This section reports calculated transverse speed of sound, Poisson's ratio, maximum zone-centre phonon frequency without LO shift and elastic constant C33 for 13 crystals of space group R3m. All values were obtained with Stillinger-Weber as implemented in LAMMPS.

| crystal | transverse speed of sound (km/s) | Poisson's ratio | max. phonon at Γ, no LO shift (cm⁻¹) | C33 (GPa) |
|---|---|---|---|---|
| Hg5Te4Se | 1.361 | 0.346 | 201.5 | 68 |
| Hg2TeSe | 1.401 | 0.345 | 206.4 | 73 |
| Hg5Te2Se3 | 1.411 | 0.344 | 209.2 | 74 |
| Zn2Cd3Te5 | 1.869 | 0.313 | 266.0 | 74 |
| ZnCd4Te4Se | 1.929 | 0.300 | 264.1 | 78 |
| Zn6CdTe5Se2 | 2.082 | 0.320 | 305.0 | 100 |
| Cd4Te2SeS | 2.106 | 0.278 | 343.4 | 90 |
| ZnCd4Te3S2 | 2.107 | 0.286 | 352.8 | 91 |
| Cd4HgSe4S | 2.214 | 0.269 | 357.6 | 101 |
| Cd4HgSe2S3 | 2.412 | 0.258 | 370.4 | 110 |
| Zn2TeS | 2.710 | 0.330 | 418.9 | 123 |
| Cd7Se2S5 | 2.732 | 0.233 | 376.6 | 116 |
| Zn5Te2S3 | 2.775 | 0.338 | 441.9 | 128 |

The elastic constant C33 ranges from 68 GPa for Hg5Te4Se to 128 GPa for Zn5Te2S3. There is a general tendency for the elastic constant C33 to be higher in crystals with a higher transverse speed of sound. One departure from the trend concerns Cd4Te2SeS and Zn6CdTe5Se2. With a transverse speed of sound of 2.106 km/s, Cd4Te2SeS lies above Zn6CdTe5Se2 at 2.082 km/s, but its elastic constant C33, 90 GPa, is lower than that of Zn6CdTe5Se2, 100 GPa. For the 7 crystals that contain sulfur, the elastic constant C33 averages 108 GPa. The corresponding figure for the other crystals is 78 GPa.